# Results for films that contain silicon: ionisation energy, surface energy relative to the bulk and H2, electron affinity and minimum direct gap

The following table holds the ionisation energy, surface energy relative to the bulk and H2, electron affinity and minimum direct gap of 9 films that contain silicon. Each value was obtained from a PBEsol calculation in VASP 6.6.1.

| crystal | crystal structure | film | ionisation energy (eV) | surface energy against bulk and H2 (J/m²) | electron affinity (eV) | minimum direct gap (eV) |
|---|---|---|---|---|---|---|
| SiC(110) | zinc blende | 9.3 Å, H-capped | 5.1 | 0.0 | 3.2 | 1.901 |
| Si3Sn(010) | Fmm2 | 4.8 Å, H-capped | 5.0 | 0.3 | 4.0 | 1.847 |
| Si2Ge(11-20) | P3m1 | 5.8 Å, H-capped | 4.7 | 0.2 | 3.3 | 1.412 |
| SiGe(001) | C2/c | 13.9 Å, H-capped | 4.7 | 0.5 | 3.8 | 0.890 |
| SiGe3Sn2(11-20) | P3m1 | 6.3 Å, H-capped | 4.7 | 0.3 | 3.5 | 1.415 |
| Si2Ge3Sn(010) | Cm | 6.1 Å, H-capped | 4.7 | 0.3 | 3.3 | 1.343 |
| Si3GeSn2(100) | I-4m2 | 8.3 Å, H-capped | 4.5 | 0.3 | 3.7 | 0.807 |
| SiSn(100) | Pmm2 | 14.7 Å, H-capped | 4.4 | 0.2 | 3.7 | 0.724 |
| Si7Sn(010) | Cmm2 | 19.0 Å, H-capped | 4.2 | 0.4 | 4.0 | 0.285 |

At 1.901 eV, the minimum direct gap of SiC(110) is the largest in the table. At the other end stands Si7Sn(010), with 0.285 eV. The ionisation energy broadly follows the minimum direct gap.